Using VASP 6.6.1 at the SCAN level, we calculated the minimum direct gaps of 10 crystals that contain tantalum. The results are tabulated below. The crystal structures were relaxed beforehand with PBE. The mean atomic mass column is taken from the formula rather than from the calculations.

<table>
<tr><th>crystal</th><th>structure</th><th>minimum direct gap (eV)</th><th>mean atomic mass (u)</th></tr>
<tr><td>Ta3VO10</td><td>Pm</td><td>1.79</td><td>54</td></tr>
<tr><td>TaGaO4</td><td>Cmc2_1</td><td>2.86</td><td>52</td></tr>
<tr><td>Ba2ScTaO6</td><td>Amm2</td><td>2.07</td><td>60</td></tr>
<tr><td>TaAlO4</td><td>Cmc2_1</td><td>3.69</td><td>45</td></tr>
<tr><td>LuTaSi2O8</td><td>I-4</td><td>3.86</td><td>45</td></tr>
<tr><td>Ba2LaTaO6</td><td>Amm2</td><td>3.12</td><td>69</td></tr>
<tr><td>Li2MgTa2O7</td><td>I4/mmm</td><td>3.13</td><td>43</td></tr>
<tr><td>ScTaO4</td><td>P2_1</td><td>3.57</td><td>48</td></tr>
<tr><td>ScTaO4</td><td>Cmc2_1</td><td>3.82</td><td>48</td></tr>
<tr><td>TaNbSe5</td><td>Cm</td><td>0.81</td><td>96</td></tr>
</table>

The minimum direct gap ranges from 0.81 eV for TaNbSe5 to 3.86 eV for LuTaSi2O8. As a rule, though not in every case, the mean atomic mass is lower where the minimum direct gap is larger. ScTaO4 (Cmc2_1) and Li2MgTa2O7 go against this tendency. ScTaO4 (Cmc2_1) has the larger minimum direct gap (3.82 eV against 3.13 eV), yet its mean atomic mass is higher (48 u against 43 u). Another such case is Ba2LaTaO6. Its minimum direct gap is larger than that of Ta3VO10 (3.12 eV and 1.79 eV respectively), yet its mean atomic mass is higher (69 u as opposed to 54 u).